**Calculated change in volume per atom and density of states near the Fermi level for point defects in crystals that contain cobalt**

This table covers 12 point defects in crystals that contain cobalt. It shows change in volume per atom and density of states near the Fermi level. These were computed with PBE, using GPAW 26.7.0.

```
crystal     crystal structure                                                               defect  change in volume (%)  DOS within 0.4 eV of the Fermi level (states/eV per atom)
FeCoSi4                  R-3m                                           Ga-doped, cell of 24 atoms                   3.3                                                       0.43
Co3NiSi8                 Fmmm                                           Ru-doped, cell of 24 atoms                   2.3                                                       0.32
ZrHfCo4Si4               Cmmm                                                               25% Ge                   2.1                                                       0.62
Co2PdPtSi2              P-4m2                                                               25% Cu                   1.6                                                       0.36
V3Co4MoSi4              P-43m                                                               25% Ga                   1.3                                                       0.09
CoSi2                fluorite                                           As-doped, cell of 24 atoms                   1.0                                                       0.34
TiCoSi                  P-62m                                                             11.1% Ge                   0.8                                                       0.74
CoNiRuGe6                P3m1                                           In-doped, cell of 36 atoms                   0.6                                                       0.42
YGa5Co                 P4/mmm                                           Ca-doped, cell of 28 atoms                   0.4                                                       0.34
Co2NiSi6                P-3m1                                                               25% Fe                   0.3                                                       0.33
GaCo                CsCl type                                           Ge-doped, cell of 32 atoms                   0.2                                                       0.60
HfCo2Si2               I4/mmm  Sc-doped, −1.5% biaxial strain in the (001) plane, cell of 25 atoms                   0.1                                                       0.54
```

The highest density of states near the Fermi level in the table belongs to TiCoSi with 11.1% Ge. The lowest belongs to V3Co4MoSi4 with 25% Ga. Knowing the change in volume per atom of a crystal here does not help to guess its density of states near the Fermi level.